Band gap and ionisation energy of films with (110) faces

For each of 10 films with (110) faces, band gap and ionisation energy are given. These were obtained with HSE06, run in VASP 6.6.1. Relaxation of the structures was done earlier, with r2SCAN, a different method.

| crystal | crystal structure | film | band gap (eV) | ionisation energy (eV) |
|---|---|---|---|---|
| YPtSb(110) | half-Heusler | 13.8 Å | 0.202 | 3.76 |
| CsNa2Bi(110) | Heusler | 5.7 Å | 0.418 | 2.18 |
| BeSnSb2(110) | I-42d | 14.9 Å | 0.447 | 4.85 |
| HgTe(110) | zinc blende | 13.8 Å | 0.923 | 5.30 |
| In2SbAs(110) | I-42d | 13.4 Å | 1.088 | 5.03 |
| Mg2C(110) | antifluorite | 11.5 Å | 1.184 | 4.30 |
| InAs(110) | zinc blende | 12.9 Å | 1.201 | 5.23 |
| InSb(110) | zinc blende | 9.4 Å | 1.359 | 4.94 |
| CuI(110) | zinc blende | 8.4 Å | 3.047 | 5.61 |
| NaI(110) | rock salt | 11.3 Å | 4.165 | 6.30 |

A larger band gap mostly goes with a higher ionisation energy here. Against this trend, the ionisation energy of InSb(110) (4.94 eV) is lower than that of HgTe(110) (5.30 eV), even though the band gap of InSb(110) (1.359 eV) is larger than that of HgTe(110) (0.923 eV). The band gap ranges from 0.202 eV for YPtSb(110) to 4.165 eV for NaI(110).